Minimum direct gap and effective electron mass, crystals of four elements

12 crystals of four elements. Columns: minimum direct gap and effective electron mass. Values calculated with PBE+D3, run in CP2K.

| crystal | structure | minimum direct gap (eV) | electron mass (mₑ) |
|---|---|---|---|
| Al2In3As4P | R3m | 0.31 | 0.035 |
| Al3Ga4SbAs6 | I-4m2 | 0.61 | 0.049 |
| NaTlSb2Te4 | C2/m | 0.70 | 0.152 |
| AlGaInP3 | P3m1 | 0.84 | 0.131 |
| MgZnCdO3 | Cm | 0.86 | 0.184 |
| Zn4Te2SeS | Amm2 | 0.87 | 0.106 |
| RbPbI2Br | P4/mmm | 1.14 | 0.141 |
| AlGaCu2O4 | P2/m | 1.21 | 0.525 |
| BaSn2PbO6 | I-42m | 1.23 | 0.558 |
| Al2GaAs2P | I-4m2 | 1.34 | 0.134 |
| Al2CuAgS4 | I-4 | 1.67 | 0.214 |
| AlGaIn2O6 | R3 | 2.04 | 0.211 |

Where the minimum direct gap is larger, the effective electron mass is mostly larger too. Counterexample: minimum direct gap of Zn4Te2SeS is larger than that of NaTlSb2Te4 (0.87 eV, 0.70 eV), yet the effective electron mass of Zn4Te2SeS is smaller (0.106 mₑ, 0.152 mₑ). Not all of these crystals are necessarily makeable. This type of calculation does not decide that, and some exist only on paper.